# Calculated formation energy and mean nearest-neighbour distance for crystals of 5 elements

For 13 crystals of 5 elements, the formation energy and mean nearest-neighbour distance were calculated with r2SCAN+D3(BJ) using the unnamed plane-wave code, and the results are collected in the table below. Unlike the other columns, the mean atomic mass is taken from the formula rather than from the calculations.

| crystal | structure | formation energy (eV/atom) | mean nearest-neighbour distance (Å) | mean atomic mass (u) |
|---|---|---|---|---|
| ZrHfSiGeO8 | Pm | -2.97 | 1.779 | 42 |
| RbSrCO3F | P-6m2 | -2.65 | 1.841 | 36 |
| Zr2TiSnN4Cl4 | Fmm2 | -1.57 | 2.199 | 46 |
| Hf2TiWSe3S5 | Pm | -1.24 | 2.489 | 82 |
| Na2C2SN2O | Pm | -0.73 | 1.536 | 18 |
| Al5GaTl6Se9S3 | P31m | -0.51 | 2.540 | 93 |
| Zn3Hg3TeSe3S2 | P31m | -0.50 | 2.465 | 102 |
| PTeH2C8F3 | P-1 | -0.27 | 1.362 | 21 |
| AlGa3GeSb2Te | Cm | -0.22 | 2.521 | 85 |
| CuH12C4I2N20 | P4nc | 0.00 | 1.246 | 17 |
| H2C6S2I2O | P-1 | 0.02 | 1.426 | 31 |
| P2H2C9S2Cl2 | P-1 | 0.10 | 1.441 | 18 |
| As2H2C9S2Cl2 | P-1 | 0.14 | 1.455 | 23 |

On balance, a higher mean atomic mass goes with a larger mean nearest-neighbour distance in this set. One departure from the trend involves H2C6S2I2O and Na2C2SN2O. The mean atomic mass is 31 u for H2C6S2I2O and 18 u for Na2C2SN2O, whereas the mean nearest-neighbour distance is 1.426 Å and 1.536 Å respectively, so the mean nearest-neighbour distance of H2C6S2I2O is smaller despite its higher mean atomic mass. Likewise, Zn3Hg3TeSe3S2 has a higher mean atomic mass than AlGa3GeSb2Te (102 u and 85 u respectively), whereas its mean nearest-neighbour distance, at 2.465 Å, is smaller than that of AlGa3GeSb2Te, at 2.521 Å. The largest mean nearest-neighbour distance in the table belongs to Al5GaTl6Se9S3 (2.540 Å). The smallest mean nearest-neighbour distance belongs to CuH12C4I2N20 (1.246 Å).